Calculated electron affinity, ionisation energy and minimum direct gap of films with (0001) faces

The table lists the electron affinity, ionisation energy and minimum direct gap of 8 films with (0001) faces. All values were calculated with WC in Quantum ESPRESSO 7.5. The crystal structures had been relaxed with PBE before these calculations.

```json
[
  {"crystal": "Al2Rh4S9(0001)", "crystal structure": "–", "film": "8 Å, Al at the surface", "electron affinity (eV)": 5.28, "ionisation energy (eV)": 6.070, "minimum direct gap (eV)": 1.175},
  {"crystal": "Lu2SeO2(0001)", "crystal structure": "–", "film": "12 Å, Se at the surface", "electron affinity (eV)": 4.99, "ionisation energy (eV)": 5.980, "minimum direct gap (eV)": 1.306},
  {"crystal": "Lu2SO2(0001)", "crystal structure": "–", "film": "12 Å, S at the surface", "electron affinity (eV)": 4.98, "ionisation energy (eV)": 7.225, "minimum direct gap (eV)": 2.394},
  {"crystal": "Rh2S3(0001)", "crystal structure": "–", "film": "8 Å, Rh at the surface", "electron affinity (eV)": 4.97, "ionisation energy (eV)": 5.158, "minimum direct gap (eV)": 0.454},
  {"crystal": "In2Rh4S9(0001)", "crystal structure": "–", "film": "8 Å, In at the surface", "electron affinity (eV)": 4.37, "ionisation energy (eV)": 5.339, "minimum direct gap (eV)": 1.028},
  {"crystal": "Si3N4(0001)", "crystal structure": "P6_3/m", "film": "7.3 Å", "electron affinity (eV)": 3.95, "ionisation energy (eV)": 5.795, "minimum direct gap (eV)": 1.847},
  {"crystal": "HfC(0001)", "crystal structure": "P6_3/mmc", "film": "11.6 Å", "electron affinity (eV)": 3.70, "ionisation energy (eV)": 4.017, "minimum direct gap (eV)": 0.369},
  {"crystal": "Lu2O3(0001)", "crystal structure": "–", "film": "12 Å, O at the surface", "electron affinity (eV)": 2.83, "ionisation energy (eV)": 6.654, "minimum direct gap (eV)": 3.932}
]
```

- At the top of the range in minimum direct gap stands Lu2O3(0001), with 3.932 eV. At the bottom stands HfC(0001), with 0.369 eV.
- Crystals with a larger minimum direct gap mostly have a higher ionisation energy as well. There are exceptions.
- Si3N4(0001) and Al2Rh4S9(0001) go against this tendency. The minimum direct gap of Si3N4(0001) is larger, 1.847 eV against 1.175 eV. Yet its ionisation energy is lower, 5.795 eV against 6.070 eV.
- The 3 crystals that contain oxygen have a mean minimum direct gap of 2.544 eV. For the others, the mean is 0.975 eV.